Films with (311) faces, with calculated work function and density of states near the Fermi level

The following 6 films with (311) faces were calculated with r2SCAN in VASP 6.6.1, and the table reports their work function and density of states near the Fermi level.

| crystal | crystal structure | film | work function (eV) | DOS within 0.2 eV of the Fermi level (states/eV per atom) |
|---|---|---|---|---|
| ThB6(311) | Pm-3m | 4.9 Å | 4.25 | 0.243 |
| Al2Pd(311) | antifluorite | 8.9 Å | 4.36 | 0.455 |
| Al2Pt(311) | antifluorite | 14.2 Å | 4.42 | 0.414 |
| Ag3Pd(311) | – | 10 Å, Pd at the surface | 4.77 | 0.350 |
| Pd(311) | fcc | 10.5 Å | 4.87 | 2.058 |
| Ir(311) | fcc | 10.4 Å | 5.33 | 1.092 |

There is a general tendency for the work function to increase along with the density of states near the Fermi level, with some departures from it. A case that does not fit is the comparison of Al2Pd(311) (density of states near the Fermi level 0.455 states/eV per atom, work function 4.36 eV) with Ag3Pd(311) (density of states near the Fermi level 0.350 states/eV per atom, work function 4.77 eV), where the higher density of states near the Fermi level is accompanied by a smaller work function. Among the crystals listed, Pd(311) has the highest density of states near the Fermi level, at 2.058 states/eV per atom, while ThB6(311) has the lowest, at 0.243 states/eV per atom.